Crystals of space group P3_121: volume per atom and formation energy

Let's look at 7 crystals of space group P3_121. We use MACE with MACE-MPA-0+D3(BJ) to calculate their volume per atom and formation energy, and the table sums them up. We don't compute the mean atomic mass. It follows directly from the chemical formula.

```
crystal	mean atomic mass (u)	volume per atom (Å³)	formation energy (eV/atom)
B2Se3	52	21.327	0.10
ZrO2	41	25.531	-3.13
AlAsO4	28	13.946	-2.16
TiO2	27	18.659	-3.09
B2S3	24	17.831	-0.36
AlNO4	17	10.028	-1.16
B2O3	14	9.405	-2.56
```

The table shows a clear tendency. Crystals whose volume per atom is larger mostly have a mean atomic mass that is higher too. ZrO2 breaks this: its volume per atom is 25.531 Å³ against 21.327 Å³ for B2Se3, so it has the larger volume per atom, yet its mean atomic mass of 41 u is lower than the 52 u of B2Se3. The volume per atom runs from 9.405 Å³ for B2O3 up to 25.531 Å³ for ZrO2.